Bulk modulus and mean nearest-neighbour distance of crystals with the half-Heusler structure

For 18 crystals with the half-Heusler structure, the table gives the bulk modulus and mean nearest-neighbour distance as calculated with PBEsol in Quantum ESPRESSO.

```
crystal  bulk modulus (GPa)  mean nearest-neighbour distance (Å)
LiMgN                   103                                2.150
LiCdN                    98                                2.298
AlCoCu                  142                                2.368
TaRuP                   224                                2.508
TiPdSi                  159                                2.516
TiPtSi                  180                                2.527
TiFeSb                  136                                2.543
LiAgS                    62                                2.553
MnPtAs                  141                                2.565
AlGaAu                  108                                2.608
ZrCoSb                  152                                2.609
MgPdSb                   92                                2.713
ZrPdSn                  133                                2.731
NaLiSe                   29                                2.784
LaPtSb                   97                                2.928
BaSrSi                   26                                3.344
BaSrGe                   25                                3.361
BaSrSn                   24                                3.515
```

- TaRuP has the highest bulk modulus in the table, 224 GPa, and BaSrSn the lowest, 24 GPa.
- On the whole, the bulk modulus is lower where the mean nearest-neighbour distance is larger.
- ZrCoSb goes against this tendency. Its mean nearest-neighbour distance is larger than that of LiCdN (2.609 Å against 2.298 Å), yet its bulk modulus, 152 GPa, is higher than the 98 GPa of LiCdN.